## Calculated change in volume per atom, distance to the site's neighbours and substitution energy for antimony-doped crystals

The table below gives the change in volume per atom, distance to the site's neighbours and substitution energy for 9 antimony-doped crystals. All numbers come from PBE+D3(BJ) calculations run in VASP.

| crystal | crystal structure | defect | change in volume (%) | mean distance to neighbours (Å) | substitution energy (eV) |
|---|---|---|---|---|---|
| TaNbSe3S | P3m1 | Sb-doped, cell of 24 atoms | 3.964 | 2.7595 | 3.512 |
| BiSCl | Pnma | Sb-doped, cell of 24 atoms | 3.090 | 2.9984 | 2.319 |
| GeSeS | P3m1 | Sb-doped, cell of 27 atoms | 2.132 | 2.6157 | 0.111 |
| WMo3TeS7 | P3m1 | Sb-doped, cell of 36 atoms | 2.061 | 2.8206 | 4.250 |
| Pt2SnSe6 | P-3m1 | Sb-doped, cell of 36 atoms | 0.420 | 2.6423 | 0.193 |
| MoSeS | Pm | Sb-doped, cell of 24 atoms | 0.327 | 2.7261 | 1.882 |
| Sn2SeS3 | P3m1 | Sb-doped, cell of 36 atoms | −0.011 | 2.6442 | 0.945 |
| WMoSe4 | P-6m2 | Sb-doped, +2.4% biaxial strain in the (0001) plane, cell of 24 atoms | −0.167 | 2.6725 | 4.250 |
| Bi2TeSe2 | R-3m | Sb-doped, cell of 35 atoms | −0.869 | 3.1644 | 1.256 |

Knowing the substitution energy of a crystal in this table does not help much to guess its change in volume per atom. All defects here carry no charge. The energies refer to atoms exchanged with the pure elements.